**Point defects in crystals that contain oxygen: maximum shift of a host atom and outward shift of the neighbours**

Below are the maximum shift of a host atom and outward shift of the neighbours of 10 point defects in crystals that contain oxygen, each calculated with PET-OMAD-S using UPET.

```
crystal	crystal structure	defect	max. shift of a host atom (Å)	mean outward shift of neighbours (Å)
Ti2CO	R-3m	C vacancy, cell of 27 atoms	0.063	0.06
Sr2HfTiO6	I4/m	Ti-on-Hf antisite, cell of 40 atoms	0.141	-0.07
AlGa2InO6	R3	Al-on-In antisite, cell of 40 atoms	0.220	-0.17
W3MoO12	P4mm	W vacancy (site 2 of 3), cell of 31 atoms	0.241	0.09
Ba2ScPbO6	Fm-3m	Sc vacancy, cell of 39 atoms	0.308	0.09
GeO2	Pbcn	O vacancy, cell of 23 atoms	0.376	-0.06
RuBiO3	R3c	Bi-on-Ru antisite, cell of 30 atoms	0.426	0.19
Sr3Ir2O7	Ccce	Ir vacancy, cell of 47 atoms	0.710	0.04
HfWSi4Sn2O16	P-4m2	W-on-Si antisite (site 2 of 3), cell of 24 atoms	0.742	0.19
CaWO4	I4_1/a	W vacancy, cell of 23 atoms	1.049	0.56
```

Where the maximum shift of a host atom is larger, the outward shift of the neighbours is usually larger too. Compare the Ir vacancy in Sr3Ir2O7 with the W vacancy in W3MoO12: the Ir vacancy in Sr3Ir2O7 has the larger maximum shift of a host atom (0.710 Å versus 0.241 Å), but an outward shift of the neighbours (0.04 Å) that is smaller than that of the W vacancy in W3MoO12 (0.09 Å). The Al-on-In antisite in AlGa2InO6 compared with the C vacancy in Ti2CO is a further case. Its maximum shift of a host atom is larger (0.220 Å vs. 0.063 Å), and its outward shift of the neighbours is nevertheless smaller (−0.17 Å vs. 0.06 Å).